# Table of lattice parameter b and mean nearest-neighbour distance for crystals of space group Pnma that contain hydrogen

The values of lattice parameter b and mean nearest-neighbour distance in this table are calculated, not measured. They come from PBEsol runs in GPAW for 6 crystals of space group Pnma that contain hydrogen. Unlike the other columns, the mean atomic mass follows directly from the formula.

```json
[
  {"crystal": "CaH2", "mean atomic mass (u)": 14, "b (Å)": 3.531, "mean nearest-neighbour distance (Å)": 2.2683},
  {"crystal": "AlHO2", "mean atomic mass (u)": 15, "b (Å)": 2.857, "mean nearest-neighbour distance (Å)": 1.3709},
  {"crystal": "SrH2", "mean atomic mass (u)": 30, "b (Å)": 3.807, "mean nearest-neighbour distance (Å)": 2.4456},
  {"crystal": "BaH2", "mean atomic mass (u)": 46, "b (Å)": 4.111, "mean nearest-neighbour distance (Å)": 2.6301},
  {"crystal": "AlHSe2", "mean atomic mass (u)": 46, "b (Å)": 3.627, "mean nearest-neighbour distance (Å)": 1.9333},
  {"crystal": "FeHSe2", "mean atomic mass (u)": 54, "b (Å)": 3.520, "mean nearest-neighbour distance (Å)": 1.8694}
]
```

Where the lattice parameter b is larger, the mean nearest-neighbour distance is mostly larger too. AlHSe2 and CaH2 do not fit the tendency. The lattice parameter b is 3.627 Å for AlHSe2 and 3.531 Å for CaH2. The mean nearest-neighbour distance is 1.9333 Å for AlHSe2 and 2.2683 Å for CaH2, so the mean nearest-neighbour distance of AlHSe2 is smaller. In the series CaH2 3.531 Å, SrH2 3.807 Å, BaH2 4.111 Å, one element moves down its group of the periodic table. The lattice parameter b rises at each step.